**Crystals that contain tin compared by shear modulus, minimum direct gap and elastic constant C12**

The table lists the shear modulus, minimum direct gap and elastic constant C12 of 20 crystals that contain tin, calculated with LDA in SIESTA 5.4.2.

| crystal | shear modulus (GPa) | minimum direct gap (eV) | C12 (GPa) |
|---|---|---|---|
| Mg4SiSnO8 (F-43m) | 82.83 | 3.2 | 120 |
| Ba2TiSnO6 (Fm-3m) | 114.20 | 3.0 | 104 |
| TiSnF6 (Fm-3m) | 15.64 | 2.7 | 20 |
| Ba2ZrSnO6 (P4/mmm) | 105.63 | 2.5 | 86 |
| SnPbO2 (P4mm) | 22.69 | 1.6 | 84 |
| SiSn6O8 (F-43m) | 20.88 | 1.4 | 42 |
| Zn2SiSnP4 (I-4) | 48.53 | 1.4 | 66 |
| HfSnS4 (P-3m1) | 27.06 | 1.4 | 32 |
| TiSnBr6 (Fm-3m) | 8.68 | 1.3 | 8 |
| ZnSnO3 (R32) | 62.72 | 1.3 | 170 |
| BaSnO3 (cubic perovskite) | 108.53 | 1.1 | 85 |
| BaSnO2 (P4mm) | 36.03 | 1.0 | 96 |
| MgSnSeS (R3m) | 34.16 | 0.7 | 41 |
| SiSnC2 (P-6m2) | 38.22 | 0.6 | 189 |
| Si5Sn3 (P-43m) | 43.94 | 0.5 | 50 |
| CdSnO3 (R32) | 51.25 | 0.5 | 174 |
| Si7Sn (I-42m) | 54.87 | 0.5 | 57 |
| Sn3N4 (I-43d) | 33.11 | 0.5 | 68 |
| SiSn (P6_3mc) | 40.07 | 0.4 | 40 |
| SnPbTe2 (R-3m) | 31.82 | 0.3 | 20 |

Crystals with a higher elastic constant C12 mostly have a higher shear modulus. Compare SnPbO2 and SiSn: the elastic constant C12 is 84 GPa against 40 GPa, the shear modulus 22.69 GPa against 40.07 GPa, so SnPbO2 combines a higher elastic constant C12 with a shear modulus that is lower. SiSnC2 and BaSnO3 also deviate. The elastic constant C12 of SiSnC2 is higher (189 GPa against 85 GPa), but its shear modulus, 38.22 GPa, is lower than the 108.53 GPa of BaSnO3. SnPbO2 (84 GPa) and BaSnO3 (85 GPa) nearly match in elastic constant C12. In shear modulus they differ clearly, 22.69 GPa against 108.53 GPa. The shear modulus is highest for Ba2TiSnO6 (114.20 GPa) and lowest for TiSnBr6 (8.68 GPa). The shear modulus averages 91.10 GPa over the 4 crystals that contain barium and 38.53 GPa over all others.

Some of these crystals exist only on paper, and calculations of this kind cannot show whether all of them can be made.